### Calculated density of states near the Fermi level and work function of films with (101) faces

For 11 films with (101) faces, we calculated the density of states near the Fermi level and work function with r2SCAN, using the unnamed plane-wave code, and gathered the results in the table. For the geometry, an earlier relaxation with PBE was used.

| crystal | crystal structure | film | DOS within 0.2 eV of the Fermi level (states/eV per atom) | work function (eV) |
|---|---|---|---|---|
| TiV4Si3(101) | I4/mcm | 8.5 Å | 0.72 | 4.25 |
| FeNi(101) | – | 10 Å, Fe at the surface | 0.71 | 4.93 |
| Fe3Ni5Ru2(101) | – | 10 Å, Ru at the surface | 0.68 | 5.21 |
| Mn2Fe3Ni5(101) | – | 10 Å, Mn at the surface | 0.63 | 4.73 |
| CuO(101) | P4_2/mmc | 10.2 Å | 0.59 | 5.52 |
| Al2Fe3Ni5(101) | – | 10 Å, Al at the surface | 0.52 | 4.73 |
| CrSb2(101) | I4/mcm | 6.5 Å | 0.52 | 4.61 |
| In2Ag(101) | I4/mcm | 6.6 Å | 0.48 | 4.06 |
| Na2Zn(101) | I4/mcm | 4.5 Å | 0.43 | 2.61 |
| Ca3Cu2Cl2O4(101) | I4/mmm | 7.6 Å | 0.37 | 5.40 |
| ZnPd(101) | P4/mmm | 4.4 Å | 0.30 | 4.57 |

Of all the crystals here, TiV4Si3(101) has the highest density of states near the Fermi level (0.72 states/eV per atom) and ZnPd(101) the lowest (0.30 states/eV per atom). Sorting the crystals by work function does not bring any clear order to their densities of states near the Fermi level. Take CrSb2(101) and ZnPd(101). Their work functions are almost equal, at 4.61 eV and 4.57 eV, while their densities of states near the Fermi level, at 0.52 states/eV per atom and 0.30 states/eV per atom, are clearly different. The 4 crystals that contain iron have a mean density of states near the Fermi level of 0.64 states/eV per atom, compared with 0.49 states/eV per atom for the rest.